## Results for zinc-doped crystals: change in volume per atom and density of states near the Fermi level

Below are 16 zinc-doped crystals with their change in volume per atom and density of states near the Fermi level, each calculated in the unnamed plane-wave code using PBEsol.

```
crystal        crystal structure                      defect  change in volume (%)  DOS within 0.4 eV of the Fermi level (states/eV per atom)
CoTe2                       Pnnm  Zn-doped, cell of 24 atoms                  2.89                                                      0.670
CdCu2SnTe2Se2               Fmm2  Zn-doped, cell of 32 atoms                  1.46                                                      0.215
Al4NiPt3                      R3  Zn-doped, cell of 32 atoms                  1.18                                                      0.150
Ta2Ni                     I4/mcm  Zn-doped, cell of 24 atoms                  0.81                                                      0.907
CuAg4PdSn2                    Pm  Zn-doped, cell of 32 atoms                  0.58                                                      0.291
AlPt                       P2_13  Zn-doped, cell of 32 atoms                  0.40                                                      0.136
ThAl4C4                     I4/m  Zn-doped, cell of 27 atoms                  0.32                                                      0.263
GaInSe3                      R32  Zn-doped, cell of 30 atoms                 −0.07                                                      0.445
AlGa8Ni6                     R-3  Zn-doped, cell of 30 atoms                 −0.07                                                      0.294
CdSe                   rock salt  Zn-doped, cell of 32 atoms                 −0.17                                                      0.318
AuSn                   NiAs type  Zn-doped, cell of 32 atoms                 −0.34                                                      0.334
W                            bcc  Zn-doped, cell of 32 atoms                 −0.35                                                      0.445
GaInSb2                       Cm  Zn-doped, cell of 32 atoms                 −0.35                                                      0.386
TiAl3                 Cu3Au type  Zn-doped, cell of 32 atoms                 −0.43                                                      0.538
Ga5Pd                     I4/mcm  Zn-doped, cell of 24 atoms                 −0.73                                                      0.261
InNi                   CsCl type  Zn-doped, cell of 32 atoms                 −1.33                                                      0.492
```

The table shows no consistent connection between density of states near the Fermi level and change in volume per atom.